Calculated bulk modulus, volume per atom and density of crystals that contain aluminium

Below are the bulk modulus, volume per atom and density of 7 crystals that contain aluminium. They were calculated, not measured. The method was PBE+D4, and the program was VASP.

| crystal | bulk modulus (GPa) | volume per atom (Å³) | density (g/cm³) |
|---|---|---|---|
| InAlSb2 (P-4m2) | 48.6 | 31.83 | 5.0 |
| AlSb (zinc blende) | 55.0 | 29.13 | 4.2 |
| AlIn3P4 (P-43m) | 71.0 | 24.05 | 4.3 |
| AlAs (wurtzite) | 73.6 | 22.77 | 3.7 |
| AlInP2 (P-4m2) | 77.2 | 22.68 | 3.7 |
| Al3InP4 (P-43m) | 83.0 | 21.41 | 3.1 |
| Al5AuS8 (F-43m) | 95.9 | 18.12 | 3.9 |

Sorted by bulk modulus, the table starts with InAlSb2 at 48.6 GPa. It ends with Al5AuS8 at 95.9 GPa. The order by bulk modulus is the exact reverse of the order by volume per atom.